Using CP2K 2026.2 with PBE, the mean nearest-neighbour distance and bulk modulus were calculated for 9 elemental crystals, and the table below gives the values.

| crystal | mean nearest-neighbour distance (Å) | bulk modulus (GPa) |
|---|---|---|
| Sn (I4/mmm) | 3.358 | 45 |
| Y (hcp) | 3.549 | 42 |
| Si (Cmcm) | 2.351 | 77 |
| Fe (hcp) | 2.414 | 295 |
| Re (hcp) | 2.748 | 374 |
| Al (hcp) | 2.852 | 75 |
| Sn (P6_3/mmc) | 2.886 | 35 |
| Al (P6_3/mmc) | 2.838 | 78 |
| Si (Ia-3) | 2.335 | 84 |

Re has the highest bulk modulus in the table, 374 GPa, and Sn (P6_3/mmc) the lowest bulk modulus, 35 GPa. Where the bulk modulus is higher, the mean nearest-neighbour distance is mostly smaller. Against this trend, Re has a higher bulk modulus than Si (Cmcm) (374 GPa and 77 GPa), but a mean nearest-neighbour distance that is larger, 2.748 Å as opposed to 2.351 Å.